Crystals that contain carbon: Fermi velocity and density of states near the Fermi level

We calculate the Fermi velocity and density of states near the Fermi level of 14 crystals that contain carbon. We use RPBE and run the calculations in VASP. The table below shows the results. We take the structures as relaxed with PBEsol. The column of mean atomic mass needs no calculation. The formula determines it.

```
crystal  structure  mean Fermi velocity (×10⁵ m/s)  mean atomic mass (u)  DOS within 0.2 eV of the Fermi level (states/eV per atom)
TaC      rock salt                             9.7                    96                                                      0.311
TaNbCN         R3m                             7.9                    75                                                      0.295
HfTaC2        R-3m                             7.5                    96                                                      0.276
ZrTaC2        R-3m                             7.3                    74                                                      0.282
W2C      CdI2 type                             6.9                   127                                                      0.469
TiTaC2        R-3m                             6.8                    63                                                      0.296
TiWC2        P-6m2                             6.1                    64                                                      0.365
Ti2CN         R-3m                             6.1                    30                                                      0.326
TiWC2         R-3m                             6.1                    64                                                      0.306
ScTiC2        R-3m                             5.7                    29                                                      0.435
TaSiC2         R3m                             3.7                    58                                                      0.382
TaNbC2       P-6m2                             3.4                    74                                                      0.810
Nb2C     CdI2 type                             3.0                    66                                                      0.462
V2C      CdI2 type                             2.1                    38                                                      0.510
```

The table shows a trend. The density of states near the Fermi level is usually lower in crystals whose Fermi velocity is higher. ZrTaC2 has a Fermi velocity of 7.3 ×10⁵ m/s and a density of states near the Fermi level of 0.282 states/eV per atom. TaC has a higher Fermi velocity, 9.7 ×10⁵ m/s. Its density of states near the Fermi level, 0.311 states/eV per atom, is nonetheless higher. This pair goes against the trend.

The 3 crystals that contain niobium have a mean density of states near the Fermi level of 0.522 states/eV per atom. The others have a mean of 0.360 states/eV per atom. HfTaC2 shows the lowest density of states near the Fermi level, 0.276 states/eV per atom. TaNbC2 shows the highest, 0.810 states/eV per atom.